### Crystals that contain selenium: band gap and density

For 17 crystals that contain selenium, the band gap and density shown below come from calculations with r2SCAN+D3(BJ)+SOC, run in the unnamed plane-wave code.

| crystal | structure | band gap (eV) | density (g/cm³) |
|---|---|---|---|
| Zn3CdTe2Se2 | P3m1 | 0.2 | 5.622 |
| Hf2Se3S | P3m1 | 0.6 | 7.082 |
| Mg4Se3S | R3m | 3.3 | 3.047 |
| PdTeSe | P-3m1 | 0.0 | 7.809 |
| MgZnTeSe | Cc | 2.3 | 4.529 |
| Zn2TeSe | I-42d | 1.6 | 5.582 |
| ScSiSe3 | P-31m | 1.4 | 4.244 |
| Mg2TeSe | I-42d | 2.9 | 3.616 |
| PdTeSe | P3m1 | 0.0 | 7.907 |
| ZnSe | zinc blende | 1.8 | 5.360 |
| MgZn3Te2Se2 | P3m1 | 0.7 | 5.016 |
| PdSe2 | CdI2 type | 0.0 | 7.386 |
| Nb5W3Se8S8 | P1 | 0.0 | 6.480 |
| Zn3HgTe2Se2 | P3m1 | 0.0 | 6.303 |
| WSeS | C2/m | 1.1 | 8.449 |
| ZrHfSe4 | P-4m2 | 0.6 | 6.878 |
| Cd4Se3S | R3m | 1.0 | 5.427 |

With a density of 5.622 g/cm³ against 5.582 g/cm³, Zn3CdTe2Se2 and Zn2TeSe are close in that respect. Their band gaps are not, at 0.2 eV and 1.6 eV. As a rule, the band gap falls as the density rises in this table. WSeS and Zn3HgTe2Se2 go against this tendency. WSeS has the higher density (8.449 g/cm³ against 6.303 g/cm³), yet its band gap is larger than that of Zn3HgTe2Se2: 1.1 eV compared with 0.0 eV. For band gap, the 4 crystals that contain magnesium average 2.3 eV, against 0.6 eV for the others.